Below are outward shift of the neighbours, density of states near the Fermi level and maximum shift of a host atom for 13 point defects in crystals that contain lanthanum. Every value is a calculated result. The calculations used r2SCAN and were run in the unnamed code.

| crystal | crystal structure | defect | mean outward shift of neighbours (Å) | DOS within 0.4 eV of the Fermi level (states/eV per atom) | max. shift of a host atom (Å) |
|---|---|---|---|---|---|
| LaSi2 | I4_1/amd | La vacancy, cell of 29 atoms | 0.0 | 0.4 | 0.063 |
| LaFeSi | P4/nmm | Fe vacancy, cell of 23 atoms | 0.0 | 0.8 | 0.095 |
| La2Al2I | P6_3/mmc | La-on-Al antisite, cell of 30 atoms | -0.1 | 0.4 | 0.470 |
| La2MgZn3Al4 | P-4m2 | Al vacancy (site 3 of 3), cell of 29 atoms | -0.2 | 0.4 | 0.549 |
| LaBC | I4mm | B vacancy, cell of 23 atoms | -0.3 | 0.4 | 0.335 |
| LaAl2Ge2 | P-3m1 | La vacancy, −1.5% biaxial strain in the (0001) plane, cell of 44 atoms | -0.1 | 0.3 | 0.078 |
| LaPd2Ge2 | I4/mmm | La-on-Pd antisite, cell of 25 atoms | 0.3 | 0.4 | 0.314 |
| LaYNi2C4 | Pmm2 | La-on-Y antisite, cell of 32 atoms | 0.1 | 0.3 | 0.153 |
| LaCu7O12 | Im-3 | La-on-Cu antisite (4-fold site), cell of 40 atoms | 0.4 | 0.4 | 0.389 |
| LaGa3Cu | I4mm | Ga-on-Cu antisite, cell of 25 atoms | 0.1 | 0.3 | 0.135 |
| La2MgIn9 | P-3m1 | Mg-on-In antisite (next to 8 In, 3 La and 1 Mg), cell of 36 atoms | 0.0 | 0.5 | 0.103 |
| La2InNi2 | P4/mbm | Ni-on-In antisite, cell of 30 atoms | -0.1 | 0.7 | 0.169 |
| LaInO | P4/nmm | In-on-La antisite, cell of 24 atoms | 0.0 | 0.4 | 0.585 |

No clear tendency links the maximum shift of a host atom to the outward shift of the neighbours in these data. Of all crystals in the table, the In-on-La antisite in LaInO has the largest maximum shift of a host atom, with 0.585 Å. The La vacancy in LaSi2 has the smallest, with 0.063 Å.